This table gives calculated formation energy, minimum direct gap, mean nearest-neighbour distance and density for 9 crystals that contain sodium. The method is PBEsol, and the program is GPAW.

| crystal | structure | formation energy (eV/atom) | minimum direct gap (eV) | mean nearest-neighbour distance (Å) | density (g/cm³) |
|---|---|---|---|---|---|
| NaYF4 | R-3m | -3.6701 | 6.813 | 2.243 | 3.803 |
| NaLaHf2O6 | P4/mmm | -3.2520 | 3.645 | 2.199 | 7.504 |
| NaVZnO4 | Cmcm | -2.0193 | 3.213 | 1.819 | 4.057 |
| NaAgF2 | R-3m | -1.7615 | 1.555 | 2.331 | 5.255 |
| K2NaGaCl6 | Fm-3m | -1.6477 | 2.805 | 2.632 | 2.505 |
| Na7AgO4 | R-3m | -0.8864 | 1.115 | 2.123 | 2.274 |
| NaS | P-62m | -0.8532 | 1.662 | 2.505 | 2.085 |
| NaPdPSe4 | I4/mcm | -0.4226 | 1.158 | 2.391 | 4.377 |
| NaSbS3 | R3c | -0.3257 | 0.378 | 2.511 | 3.567 |

The formation energy ranges from -3.6701 eV/atom for NaYF4 to -0.3257 eV/atom for NaSbS3. The minimum direct gap and the formation energy tend to move in opposite directions: a larger minimum direct gap usually comes with a lower formation energy. K2NaGaCl6 and NaAgF2 go against the tendency. With 2.805 eV against 1.555 eV, the minimum direct gap of K2NaGaCl6 is larger, while its formation energy, -1.6477 eV/atom, is higher than that of NaAgF2, -1.7615 eV/atom.